# Volume per atom and density of states near the Fermi level of crystals of space group Fm-3m

The table lists the volume per atom and density of states near the Fermi level of 6 crystals of space group Fm-3m. All values were calculated with PBE in VASP.

| crystal | volume per atom (Å³) | DOS within 0.2 eV of the Fermi level (states/eV per atom) |
|---|---|---|
| Sr2NbAgO6 | 13.8 | 0.269 |
| Cs2TlAuBr6 | 36.5 | 0.341 |
| Mg2ScTaS6 | 22.9 | 0.382 |
| LaMg3 | 26.4 | 0.518 |
| Sr2MgBiO6 | 14.1 | 0.595 |
| GaSn3 | 25.9 | 0.677 |

Of the crystals listed, Cs2TlAuBr6 has the largest volume per atom, at 36.5 Å³. The smallest volume per atom belongs to Sr2NbAgO6, at 13.8 Å³. The density of states near the Fermi level and the volume per atom do not appear to be related in any clear way in these data.